This table gives the surface energy and band gap of 8 films that contain chlorine. The values are results of calculations with PBEsol in Quantum ESPRESSO.

```
crystal	crystal structure	film	surface energy (J/m²)	band gap (eV)
Cs2SnCl6(111)	Fm-3m	17.9 Å	0.07	2.70
Cs2TiBr2Cl4(110)	Imm2	6.0 Å	0.07	1.94
RbGeCl3(100)	P2_1/m	10.9 Å	0.12	3.72
KCl(001)	rock salt	9.3 Å	0.13	5.01
BaCl2(001)	Pnma	4.7 Å	0.19	5.73
CsSrCl3(110)	Cmcm	12.4 Å	0.27	4.72
LaCl3(0001)	P6_3/m	6.5 Å	0.44	3.76
Bi4PClO4(010)	C2/m	5.7 Å	0.67	0.00
```

Among these crystals, the band gap of BaCl2(001) is largest, namely 5.73 eV. That of Bi4PClO4(010) is smallest, namely 0.00 eV. No clear connection between the surface energy and the band gap can be seen here.